Films with (010) faces: minimum direct gap, ionisation energy and surface energy

The table lists the minimum direct gap, ionisation energy and surface energy of 18 films with (010) faces, calculated with r2SCAN in GPAW.

```
crystal          crystal structure    film  minimum direct gap (eV)  ionisation energy (eV)  surface energy (J/m²)
HfSnO4(010)                   Pnc2   7.3 Å                     2.92                     7.9                   2.13
InAlN2(010)                 Pna2_1  10.0 Å                     1.64                     5.7                   1.95
YSc5N6(010)                   Cmmm   6.8 Å                     0.65                     3.9                   1.53
SnSiO4(010)                   Cmmm  16.1 Å                     2.30                     7.4                   1.44
TiGeO4(010)                   Cmmm   9.8 Å                     1.16                     7.8                   1.28
Al2GaAs3(010)                 Imm2   6.1 Å                     0.99                     5.4                   0.92
Al4GaAs5(010)                   Cm   8.0 Å                     1.78                     5.6                   0.82
HgP4(010)                   P2_1/c   7.8 Å                     0.82                     5.1                   0.76
Al2InSb2As(010)                 Cm   8.7 Å                     1.38                     5.1                   0.58
In3SbAsP(010)                 Imm2   6.6 Å                     0.89                     4.9                   0.58
GaAlSb2(010)                Pmc2_1  22.5 Å                     0.94                     4.8                   0.57
CaCd2C3N6(010)                C2/m  16.0 Å                     2.95                     5.4                   0.54
AlIn2Sb3(010)                 Imm2   6.8 Å                     1.02                     4.9                   0.51
GaIn2Sb3(010)                 Imm2  20.3 Å                     0.47                     4.6                   0.48
Ga2InAs3(010)               Cmc2_1   3.5 Å                     2.11                     5.5                   0.48
MgV2O6(010)                   C2/m   5.2 Å                     2.94                     8.0                   0.45
KCSN(010)                     Pbcm  13.1 Å                     4.68                     6.2                   0.21
BiSeI(010)                    Pnma   4.2 Å                     2.42                     6.3                   0.19
```

Of all entries, the minimum direct gap of KCSN(010) was largest (4.68 eV), and that of GaIn2Sb3(010) was smallest (0.47 eV). A larger minimum direct gap generally went together with a higher ionisation energy. Against this tendency, the ionisation energy of CaCd2C3N6(010) (5.4 eV) was lower than that of TiGeO4(010) (7.8 eV), even though its minimum direct gap was larger (2.95 eV against 1.16 eV). Although HfSnO4(010) and CaCd2C3N6(010) were nearly matched in minimum direct gap (2.92 eV against 2.95 eV), the ionisation energy came out at 7.9 eV for HfSnO4(010) and 5.4 eV for CaCd2C3N6(010).